# Results for point defects in crystals that contain indium: distance to the site's neighbours, change in volume per atom and maximum gap near the Fermi level

For this sheet I ran r2SCAN+rVV10 calculations in VASP 6.6.1 on 6 point defects in crystals that contain indium. The table gives the resulting distance to the site's neighbours, change in volume per atom and maximum gap near the Fermi level.

| crystal | crystal structure | defect | mean distance to neighbours (Å) | change in volume (%) | max. gap near the Fermi level (eV) |
|---|---|---|---|---|---|
| In3AgP2Te2 | P-4m2 | 25% Ge | 2.5923 | 1.06 | 0.4 |
| YSc2InN4 | R3m | 12.5% Mg, −2.4% biaxial strain in the (0001) plane | 2.2671 | -0.08 | 1.0 |
| InSe | R3m | 7.14% Au | 2.5788 | -0.37 | 0.3 |
| InBr | Cmcm | Cl-doped, cell of 24 atoms | 3.1100 | -0.72 | 1.0 |
| In2SeS | P-6m2 | 25% Hg | 2.6418 | -1.11 | 0.3 |
| AlInSbP | R3m | 25% Be | 2.3968 | -3.44 | 0.6 |

Sorting the crystals by distance to the site's neighbours does not bring their change in volume per atom into any recognisable order.